Listed here are electron affinity, ionisation energy, surface energy and minimum direct gap for 17 films that contain gallium. The values were obtained from calculations with PBE in Quantum ESPRESSO.

```
crystal             crystal structure    film  electron affinity (eV)  ionisation energy (eV)  surface energy (J/m²)  minimum direct gap (eV)
Al2GaIn2Sb5(100)                 Imm2   6.8 Å                     4.5                    4.76                   0.45                    0.496
Al3Ga2Sb4As(100)                 Imm2   8.7 Å                     4.1                    4.73                   0.51                    0.603
Ga2In3Sb4As(11-20)                R3m   6.8 Å                     4.3                    4.67                   0.39                    0.614
AlGa2In2P5(11-20)                 R3m   6.0 Å                     4.8                    5.41                   0.70                    0.769
Ga3SbAsP(100)                    Imm2   4.1 Å                     3.9                    4.72                   0.41                    0.848
AlGa2In3N6(10-10)                P31m  10.1 Å                     4.5                    5.39                   1.13                    0.852
Ga3In2P5(010)                      Cm   6.0 Å                     4.7                    5.32                   0.69                    0.894
AlGaSbAs(11-20)                  P3m1  10.6 Å                     3.9                    4.87                   0.41                    0.943
Ga3In2As5(11-20)                  R3m   8.4 Å                     4.0                    4.94                   0.45                    0.952
Ga5Sb2As2P(100)                  Imm2   8.3 Å                     3.9                    4.83                   0.50                    0.979
AlGaIn2N4(010)                     Cm   6.7 Å                     4.5                    5.46                   1.40                    1.026
Ga2SbP(11-20)                     R3m   8.3 Å                     3.9                    4.86                   0.42                    1.080
GaP(10-10)                   wurtzite   6.7 Å                     3.8                    5.34                   0.62                    1.640
AlGa4P5(100)                    I-4m2   7.8 Å                     4.1                    5.45                   0.77                    1.754
GaCuS2(11-20)                    P3m1   3.8 Å                     3.6                    5.46                   0.18                    1.858
Al3Ga2As2P3(11-20)                R3m   4.0 Å                     3.7                    5.68                   0.59                    2.063
LaGaO3(11-20)                    R-3c  11.2 Å                     3.5                    6.12                   0.89                    2.655
```

Of the listed crystals, LaGaO3(11-20) has the largest minimum direct gap, at 2.655 eV, and Al2GaIn2Sb5(100) the smallest, at 0.496 eV. In general, the ionisation energy is higher where the minimum direct gap is larger. An exception is seen for Ga5Sb2As2P(100) and AlGa2In2P5(11-20): Ga5Sb2As2P(100) has the larger minimum direct gap of the two (0.979 eV against 0.769 eV), yet its ionisation energy is lower (4.83 eV against 5.41 eV).